For 11 crystals that contain gallium I computed the volume per atom and band gap using r2SCAN as implemented in the unnamed code. The values are collected below. The mean atomic mass is not a result of the calculations. It follows directly from the formula.

| crystal | structure | volume per atom (Å³) | band gap (eV) | mean atomic mass (u) |
|---|---|---|---|---|
| Li2Ga4PtRh | R-3m | 13.885 | 0.000 | 73.85 |
| Ga3In5Au4 | P-43m | 22.105 | 0.000 | 130.93 |
| LaGaAu | P6_3/mmc | 23.789 | 0.000 | 135.20 |
| GaCuTeSe | P4/mmm | 20.459 | 0.000 | 84.96 |
| GaIn3Te4 | I-42m | 32.169 | 0.163 | 115.57 |
| GaIn3N4 | Cm | 14.475 | 0.328 | 58.78 |
| GaCuSe2 | I-42d | 21.813 | 0.566 | 72.80 |
| GaInAsP | I2_12_12_1 | 24.101 | 0.985 | 72.61 |
| AlGaIn2P4 | P3m1 | 23.019 | 1.139 | 56.28 |
| Al2Ga3InAs4P2 | P1 | 22.797 | 1.515 | 61.63 |
| Sc2Ga3InN6 | Cm | 11.181 | 1.701 | 41.50 |

The 3 crystals that contain phosphorus have a mean band gap of 1.213 eV, the others one of 0.345 eV. Where the band gap is larger, the mean atomic mass tends to be lower, with some exceptions. Compare GaIn3Te4 with Li2Ga4PtRh: the first has the larger band gap (0.163 eV against 0.000 eV) and still the higher mean atomic mass (115.57 u against 73.85 u).